This table collects the effective electron mass and maximum zone-centre phonon frequency without LO shift of 8 crystals that contain gold. Each value was calculated in VASP with PBE+D3(BJ).

| crystal | structure | electron mass (mₑ) | max. phonon at Γ, no LO shift (cm⁻¹) |
|---|---|---|---|
| CuAuO4F2 | C2 | 0.911 | 1141.24 |
| Au2SO4 | Fddd | 0.800 | 997.58 |
| NbAuSe2O7 | Cmcm | 0.651 | 887.62 |
| GaAuBr4 | C2/m | 0.502 | 315.71 |
| AuI | P4_2/ncm | 0.501 | 198.51 |
| AuBiAsBr | R3m | 0.408 | 272.91 |
| InAuBr4 | C2/m | 0.335 | 181.34 |
| Au2IBr | I4_1md | 0.198 | 220.91 |

In general, a higher maximum zone-centre phonon frequency without LO shift goes with a larger effective electron mass, although the trend is not strict. The trend does not hold for AuBiAsBr and AuI. Although the maximum zone-centre phonon frequency without LO shift of AuBiAsBr is higher, at 272.91 cm⁻¹ compared with 198.51 cm⁻¹, its effective electron mass is smaller: 0.408 mₑ against 0.501 mₑ. Among these crystals, CuAuO4F2 has the largest effective electron mass, at 0.911 mₑ, and Au2IBr the smallest, at 0.198 mₑ. The mean effective electron mass is 0.787 mₑ among the 3 crystals that contain oxygen and 0.389 mₑ among the others.